# The net spin moment per atom and formation energy of crystals of three elements

For 10 crystals of three elements, the net spin moment per atom and formation energy were computed with PBE+U in VASP, and the results appear in the table. Unlike the other columns, the mean atomic mass required no calculation beyond the formula.

| crystal | structure | net moment per atom (μB) | formation energy (eV/atom) | mean atomic mass (u) |
|---|---|---|---|---|
| K2Mn2F7 | Imma | 0.82 | −3.00 | 29 |
| Ni2Pb3O8 | C2 | 0.00 | −1.11 | 67 |
| Li2V4O9 | C2/c | 0.27 | −2.46 | 24 |
| Ca4Fe2O7 | Cmce | 0.00 | −2.69 | 30 |
| Co6NiO8 | Fm-3m | 0.00 | −1.21 | 36 |
| CdFe2O4 | I4_1/amd | 0.00 | −1.63 | 41 |
| EuGd2F8 | C2/m | 1.91 | −4.32 | 56 |
| EuGa4Pt | P2_1/m | 0.00 | −0.59 | 104 |
| V2OF5 | P3_2 | 0.38 | −3.06 | 27 |
| Co2OF3 | Imma | 0.17 | −2.02 | 32 |

Averaged over the 7 crystals that contain oxygen, the net spin moment per atom came to 0.12 μB. For the others it was 0.91 μB. The formation energy and the net spin moment per atom tended to move in opposite directions in this table. One exception was Co2OF3 compared with Ca4Fe2O7. Its formation energy was higher, at −2.02 eV/atom versus −2.69 eV/atom, but its net spin moment per atom, at 0.17 μB, was larger than the 0.00 μB of Ca4Fe2O7.